This table holds substitution energy and change in volume per atom of 11 point defects in crystals that contain germanium. None of it is measured. I calculated everything with PET-OMAD-S in UPET.

```
crystal      crystal structure                      defect  substitution energy (eV)  change in volume (%)
Si5Ge7Sn2                  R3m  Ga-doped, cell of 42 atoms                      -0.1                  0.18
LiBe2GePb               P4/nmm  Si-doped, cell of 30 atoms                       0.0                 -0.92
Si4GeC                    P3m1  Al-doped, cell of 24 atoms                       0.3                 -0.51
SiGe3                     P2/m  As-doped, cell of 32 atoms                       0.3                  0.30
SiGe2Sn                     Pm  In-doped, cell of 24 atoms                       0.4                  2.37
PdPtGe                      Pm  In-doped, cell of 27 atoms                       0.4                  1.56
PdPtSiGe                P2_1/m  Sb-doped, cell of 32 atoms                       0.7                  1.74
Hf2Ge                   I4/mcm  Ga-doped, cell of 24 atoms                       0.7                  0.19
RuGe                     P2_13  Sb-doped, cell of 32 atoms                       0.9                  1.53
Si5Ge                    P-3m1   C-doped, cell of 36 atoms                       0.9                 -3.76
Co2Ni2Si7Ge               Fmm2  Cu-doped, cell of 24 atoms                       0.9                  0.07
```

In-doped SiGe2Sn has the largest change in volume per atom in the table, 2.37 %. C-doped Si5Ge has the smallest, -3.76 %. There is no obvious link between the substitution energy and the change in volume per atom in these data. I treat the defects as neutral and take the pure elements as the source and sink of atoms.